## Calculated ionisation energy, band gap and electron affinity of films with (11-20) faces

The table below lists the ionisation energy, band gap and electron affinity of 11 films with (11-20) faces, calculated with PBE in CP2K. These calculations were performed on structures relaxed earlier with LDA.

```
crystal           crystal structure   film  ionisation energy (eV)  band gap (eV)  electron affinity (eV)
CaZn2Sb2(11-20)               P-3m1  8.7 Å                     3.9          0.703                     3.2
Ga2AsP(11-20)                   R3m  9.7 Å                     5.1          0.804                     4.3
LiGaO2(11-20)                  R-3m  4.3 Å                     5.4          2.087                     3.3
Al2InBSb4(11-20)                R3m  4.2 Å                     5.0          1.266                     3.7
Al2AsP(11-20)                  P3m1  3.9 Å                     6.0          2.139                     3.9
Hg2AsI(11-20)                   R3m  8.9 Å                     5.1          1.332                     3.8
InAgAsI(11-20)                  R3m  8.6 Å                     5.3          1.357                     3.9
LiNbO3(11-20)                   R3c  7.6 Å                     7.3          2.697                     4.6
Cd3Te2Se(11-20)                P3m1  8.9 Å                     5.3          1.581                     3.7
Li5Br2Cl3(11-20)               R-3m  7.2 Å                     6.6          4.777                     1.8
NaCNO(11-20)                    R3m  5.2 Å                     5.9          4.474                     1.4
```

The band gap ranges from 0.703 eV for CaZn2Sb2(11-20) to 4.777 eV for Li5Br2Cl3(11-20). The ionisation energy tends to be higher where the band gap is larger, although the trend is not strict. One departure from the trend involves Al2InBSb4(11-20) and Ga2AsP(11-20): Al2InBSb4(11-20) has the larger band gap of the two (1.266 eV versus 0.804 eV) but the lower ionisation energy (5.0 eV versus 5.1 eV). The 3 crystals that contain lithium have a mean band gap of 3.187 eV, compared with 1.707 eV for the remainder.